Below we give the distance to the site's neighbours, density of states near the Fermi level and change in volume per atom for 6 point defects in crystals that contain carbon, as calculated with optB88-vdW in CP2K 2026.2.

| crystal | crystal structure | defect | mean distance to neighbours (Å) | DOS within 0.4 eV of the Fermi level (states/eV per atom) | change in volume (%) |
|---|---|---|---|---|---|
| NbSiC2 | P3m1 | 25% N | 2.0517 | 0.4 | −2.5 |
| TaNbC2 | R-3m | W-doped, cell of 28 atoms | 2.2324 | 0.3 | −0.7 |
| HfTiCN | P4mm | 25% Zr | 2.2563 | 0.3 | 0.7 |
| Nb2AlMo2C3 | P6_3/mmc | 25% W | 2.0972 | 0.5 | −0.1 |
| Hf3TiC4 | Cmmm | 16.7% Nb | 2.2879 | 0.2 | −1.2 |
| ZrHf2CN2 | I4mm | 10% Ti | 2.2816 | 0.3 | −0.8 |

A larger distance to the site's neighbours mostly goes with a lower density of states near the Fermi level in this set. Nb2AlMo2C3 with 25% W and NbSiC2 with 25% N illustrate a departure: the distance to the site's neighbours is 2.0972 Å for Nb2AlMo2C3 with 25% W and 2.0517 Å for NbSiC2 with 25% N, but the density of states near the Fermi level of Nb2AlMo2C3 with 25% W (0.5 states/eV per atom) is higher than that of NbSiC2 with 25% N (0.4 states/eV per atom).